For each of 15 crystals that contain boron, the table gives the Poisson's ratio, Young's modulus, bulk modulus and minimum optical phonon frequency as calculated with LDA in GPAW.

```
crystal            Poisson's ratio  Young's modulus (GPa)  bulk modulus (GPa)  min. optical phonon at Γ (cm⁻¹)
BP (P-6m2)                   0.233                 118.01                73.6                               41
BP (P6_3/mmc)                0.233                 120.00                74.9                               43
In2BAsP2 (I-4m2)             0.321                  91.69                85.5                               46
CuBTe2 (I-42d)               0.262                 124.30                87.2                               72
GaB2SbAs2 (I-4m2)            0.210                 182.74               105.2                               87
GaBP2 (P3m1)                 0.219                 197.79               117.4                              112
InBPN (P3m1)                 0.263                 206.88               145.6                              131
GaBP2 (P-4m2)                0.225                 205.30               124.2                              163
ScB2C2 (P4/mbm)              0.246                 314.08               206.5                              188
BP (wurtzite)                0.138                 384.80               177.0                              213
B2PN (P3m1)                  0.168                 461.00               231.5                              271
InB3N4 (P-43m)               0.270                 407.63               294.8                              278
YB2 (P6/mmm)                 0.148                 384.60               182.3                              361
TaB2 (P6/mmm)                0.222                 554.86               333.0                              417
ScB2 (P6/mmm)                0.125                 477.72               212.1                              436
```

As a tendency, a higher minimum optical phonon frequency goes with a higher Young's modulus. For YB2 and B2PN the order is different: YB2 has the higher minimum optical phonon frequency (361 cm⁻¹ versus 271 cm⁻¹), while its Young's modulus (384.60 GPa) is lower than that of B2PN (461.00 GPa). Averaged over the 8 crystals that contain phosphorus, the minimum optical phonon frequency is 128 cm⁻¹. The remaining crystals average 263 cm⁻¹.